The table lists 18 point defects in crystals that contain magnesium with their defect formation energy and maximum shift of a host atom, calculated with MACE-MPA-0 in MACE 0.3.16.

```
crystal         crystal structure                                             defect  defect formation energy (eV)  max. shift of a host atom (Å)
SrMg2N2                      P4mm                       Sr vacancy, cell of 29 atoms                          1.61                           1.77
Mg2AsI                        R3m                       As vacancy, cell of 27 atoms                          2.12                           1.17
MgZn4O5                        Cm                   O interstitial, cell of 31 atoms                          1.46                           0.77
Mg2AsBr                       R3m                       Br vacancy, cell of 27 atoms                          3.18                           0.70
MgTiO3                       C2/m                  Mg interstitial, cell of 31 atoms                          0.00                           0.68
Ba4Mg2In2Si3Ge               Fmm2                  Mg interstitial, cell of 25 atoms                          0.72                           0.59
MgSi2B2                      Pnnm                Si-on-Mg antisite, cell of 30 atoms                          1.26                           0.47
Mg3SeS2                     I-4m2                       Se vacancy, cell of 29 atoms                          4.36                           0.40
MgGeP2                      I-42d                        P vacancy, cell of 31 atoms                          1.36                           0.34
Mg4PbAs2P2                 P4/mmm                  Pb interstitial, cell of 37 atoms                          2.12                           0.30
MgZnGe2O6                      R3  Zn-on-Ge antisite (site 2 of 2), cell of 40 atoms                          3.58                           0.19
Mg5ZnO6                        Cm                  Li interstitial, cell of 37 atoms                          0.49                           0.19
YMgAg                       P-62m                Mg-on-Ag antisite, cell of 27 atoms                          0.22                           0.17
MgAu                    CsCl type                Mg-on-Au antisite, cell of 32 atoms                          2.12                           0.16
MgSiO3                       Pnma                Si-on-Mg antisite, cell of 40 atoms                          4.70                           0.16
Mg3Cd3Te2SeS3                P31m                Se-on-Te antisite, cell of 36 atoms                         -0.69                           0.15
MgZnCdO3                     Imm2                       Cd vacancy, cell of 29 atoms                          3.64                           0.15
Mg2Zn4Te5Se                  P3m1  Zn-on-Te antisite (site 5 of 5), cell of 36 atoms                          2.84                           0.07
```

The maximum shift of a host atom ranges from 0.07 Å for the Zn-on-Te antisite in Mg2Zn4Te5Se to 1.77 Å for the Sr vacancy in SrMg2N2. The maximum shift of a host atom and the defect formation energy vary here without a clear connection.

All defects here carry no charge. Their energies assume that atoms are exchanged with the pure elements.